This table collects the calculated static permittivity and maximum zone-centre phonon frequency without LO shift of 10 crystals that contain zinc. The unnamed code serves for all calculations, which use r2SCAN+D3(BJ).

```
crystal      structure  static relative permittivity  max. phonon at Γ, no LO shift (cm⁻¹)
HfZnO3             R-3                          19.0                                 676.9
ZnGeP2           I-42d                          12.0                                 401.5
Zn4CdSe4S         Imm2                           9.3                                 301.0
ZnSe       zinc blende                           9.3                                 210.3
TiZnF6             R-3                           8.8                                 654.0
ZnCu2SiS4       Pmn2_1                           8.7                                 525.7
ZnAg2SiS4       Pmn2_1                           8.3                                 536.2
ZnS             P6_3mc                           8.3                                 347.4
Zn2AlCuS4        I-42m                           8.2                                 444.5
HfZnF6             R-3                           7.3                                 645.5
```

No systematic connection between static permittivity and maximum zone-centre phonon frequency without LO shift appears in these data.